### Calculated mean nearest-neighbour distance and maximum atomic spin moment of sheets that contain iodine

The table below lists the calculated mean nearest-neighbour distance and maximum atomic spin moment of 13 sheets that contain iodine, obtained with rev-vdW-DF2 in VASP.

| crystal | form | mean nearest-neighbour distance (Å) | max. spin moment of an atom (μB) |
|---|---|---|---|
| Fe2AsI | 2 layers | 2.486 | 2.36 |
| CrPI | 4 layers | 2.502 | 2.36 |
| NiICl | 2 layers | 2.534 | 1.28 |
| MnNiI2Cl2 | 2 layers | 2.561 | 4.35 |
| NiIBr | 4 layers | 2.617 | 1.26 |
| CoI2 | 4 layers | 2.651 | 0.91 |
| NiI2 | 4 layers | 2.721 | 1.20 |
| TiMnI6 | 2 layers | 2.766 | 4.20 |
| FeI2 | 4 layers | 2.803 | 3.36 |
| Na2ReI6 | single layer | 2.840 | 2.31 |
| NiPbI4 | single layer | 2.863 | 1.25 |
| MnBi2P2I2 | single layer | 2.887 | 4.07 |
| MnI2 | 2 layers | 2.890 | 4.34 |

Within this table, maximum atomic spin moment and mean nearest-neighbour distance show no clear relation. At the top of the range stands MnI2, with a mean nearest-neighbour distance of 2.890 Å. At the bottom stands Fe2AsI, with 2.486 Å.